**Crystals of space group P-42m, with calculated density and volume per atom**

This table gives the density and volume per atom of 18 crystals of space group P-42m. The values come from SevenNet-l3i5 calculations run in SevenNet. Unlike the other columns, the mean atomic mass is fixed by the formula.

| crystal | density (g/cm³) | volume per atom (Å³) | mean atomic mass (u) |
|---|---|---|---|
| TaCuAg2Te4 | 6.2 | 32.5 | 121 |
| Li2AuAsTe4 | 5.5 | 29.9 | 100 |
| Si6SnPb | 4.1 | 25.1 | 62 |
| ZrHf2TiSe8 | 6.6 | 23.7 | 94 |
| ZrHf3S8 | 5.9 | 20.8 | 74 |
| Zr2HfGeS8 | 4.7 | 20.5 | 58 |
| InAuO | 9.2 | 19.7 | 109 |
| YAlGa2N4 | 4.9 | 13.2 | 39 |
| AlGa2SbN4 | 5.5 | 13.0 | 43 |
| YAl2GaN4 | 4.3 | 12.9 | 34 |
| Al2GaAsN4 | 4.4 | 12.0 | 32 |
| HfSn3O8 | 7.8 | 11.8 | 55 |
| ZrHf3O8 | 9.2 | 11.4 | 63 |
| Zr2HfTiO8 | 6.7 | 11.2 | 45 |
| Zr2HfGeO8 | 7.0 | 11.1 | 47 |
| ZrTi3O8 | 4.8 | 10.5 | 30 |
| HfGe3O8 | 7.0 | 10.4 | 44 |
| HfTi3O8 | 6.0 | 10.3 | 38 |

Among these crystals, the volume per atom is largest for TaCuAg2Te4 (32.5 Å³). It is smallest for HfTi3O8 (10.3 Å³). The mean atomic mass mostly rises with the volume per atom. Crystals with a larger volume per atom usually show a higher mean atomic mass.

Against the trend, the mean atomic mass of YAlGa2N4 is lower than that of ZrHf3O8, at 39 u against 63 u. This holds although the volume per atom of YAlGa2N4 is larger, at 13.2 Å³ against 11.4 Å³. YAl2GaN4 and Zr2HfGeO8 form one more exception. With 12.9 Å³, YAl2GaN4 has a larger volume per atom than Zr2HfGeO8 with 11.1 Å³. Even so, YAl2GaN4 has a lower mean atomic mass, at 34 u against 47 u.